Table of substitution energy and change in volume per atom for manganese-doped crystals

The table lists the substitution energy and change in volume per atom of 10 manganese-doped crystals. All values were calculated with PET-OMat-S in UPET 0.3.1.

```
crystal    crystal structure                                                               defect  substitution energy (eV)  change in volume (%)
TiH2                fluorite                                           Mn-doped, cell of 24 atoms                     1.514                  −2.3
Fe3C                    Pnma                                           Mn-doped, cell of 32 atoms                    −0.046                  −0.1
SiGe                      Cm                                           Mn-doped, cell of 30 atoms                     1.754                   0.4
HfN                rock salt                                           Mn-doped, cell of 32 atoms                     2.694                  −0.4
Ti3Al5Co4                 Pm                                           Mn-doped, cell of 24 atoms                     0.931                  −1.1
Mo                       bcc                                           Mn-doped, cell of 32 atoms                     0.487                  −0.8
Ti2Ni           antifluorite                                           Mn-doped, cell of 24 atoms                     0.013                  −0.1
Mg6InAg               P4/mmm                                           Mn-doped, cell of 32 atoms                     0.637                  −1.8
LiH                     R-3m  Mn-doped, −2.4% biaxial strain in the (111) plane, cell of 32 atoms                     1.685                  −1.2
VFeN2                  P-4m2                                           Mn-doped, cell of 32 atoms                     0.923                  −0.9
```

The substitution energy does not tell us much about the change in volume per atom in this table. There is no clear pattern. Of all the crystals, Mn-doped SiGe has the largest change in volume per atom (0.4 %). Mn-doped TiH2 has the smallest change in volume per atom (−2.3 %). Each defect is neutral. Its energy is for atoms taken from or given to the pure elements.